**Computed distance to the site's neighbours and change in volume per atom for a set of lithium-doped crystals**

This entry collects the distance to the site's neighbours and change in volume per atom of 12 lithium-doped crystals. The values are results of PET-OMat-S calculations performed with UPET.

| crystal | crystal structure | defect | mean distance to neighbours (Å) | change in volume (%) |
|---|---|---|---|---|
| HfGaNi | P-62m | Li-doped, cell of 27 atoms | 2.582 | −0.27 |
| MgIn | Cmmm | Li-doped, −2% biaxial strain in the (110) plane, cell of 32 atoms | 3.169 | −0.98 |
| MgHfB4 | Pmmm | Li-doped, cell of 24 atoms | 2.486 | −0.88 |
| ZnSe | P6_3mc | Li-doped, cell of 36 atoms | 2.500 | 0.14 |
| MgGeP2 | I-42d | Li-doped, cell of 32 atoms | 2.461 | −0.73 |
| CdHgS2 | R3m | Li-doped, cell of 28 atoms | 2.453 | −1.73 |
| Pd6Si2Ge | P-62m | Li-doped, cell of 27 atoms | 2.817 | 0.15 |
| AuSn | NiAs type | Li-doped, cell of 32 atoms | 2.853 | −0.51 |
| Sc2GeTe2Se2 | Imm2 | Li-doped, cell of 35 atoms | 2.912 | −0.35 |
| Fe3Co2Ni | P-3m1 | Li-doped, cell of 36 atoms | 2.451 | −0.06 |
| InGaZnO4 | R3m | Li-doped, cell of 49 atoms | 2.096 | −0.06 |
| MgPd5P | P4/mmm | Li-doped, cell of 28 atoms | 2.815 | −0.63 |

Within this set of crystals, the distance to the site's neighbours shows no evident dependence on the change in volume per atom. At the upper end of the range in distance to the site's neighbours stands Li-doped MgIn, with 3.169 Å. At the lower end stands Li-doped InGaZnO4, with 2.096 Å.